## Chlorine vacancies compared by maximum shift of a host atom, maximum gap near the Fermi level and outward shift of the neighbours

Calculations with r2SCAN in the unnamed code supplied the maximum shift of a host atom, maximum gap near the Fermi level and outward shift of the neighbours for the 10 chlorine vacancies listed here.

| crystal | crystal structure | defect | max. shift of a host atom (Å) | max. gap near the Fermi level (eV) | mean outward shift of neighbours (Å) |
|---|---|---|---|---|---|
| ThCs2Cl6 | P-3m1 | Cl vacancy, cell of 26 atoms | 0.24 | 4.552 | 0.1 |
| KCl | Immm | Cl vacancy, −1% biaxial strain in the (110) plane, cell of 31 atoms | 0.02 | 4.497 | 0.0 |
| Ba3CaCl4F4 | I4mm | Cl vacancy (13-fold site), cell of 23 atoms | 0.20 | 4.479 | 0.0 |
| SrCl2 | fluorite | Cl vacancy, cell of 23 atoms | 0.04 | 4.299 | 0.0 |
| Cs2LiYCl6 | Fm-3m | Cl vacancy, cell of 29 atoms | 0.19 | 4.138 | 0.1 |
| ThCl4 | I4_1/amd | Cl vacancy, cell of 29 atoms | 1.55 | 3.864 | −0.3 |
| Zr4BrN4Cl3 | – | Cl vacancy (site 1 of 2), sheet, cell of 35 atoms | 0.07 | 2.037 | 0.0 |
| Na3ClO | Pm-3m | Cl vacancy, cell of 39 atoms | 0.04 | 1.974 | 0.0 |
| CaCl2O4 | – | Cl vacancy, sheet, cell of 27 atoms | 0.68 | 1.536 | −0.4 |
| Cs2InAgBr3Cl3 | Fmm2 | Cl vacancy (4-fold site), cell of 29 atoms | 0.19 | 0.737 | 0.2 |

The outward shift of the neighbours does not appear to follow the maximum gap near the Fermi level in any recognisable way here. Among these crystals, the Cl vacancy in ThCs2Cl6 has the largest maximum gap near the Fermi level, at 4.552 eV, and the Cl vacancy in Cs2InAgBr3Cl3 the smallest, at 0.737 eV.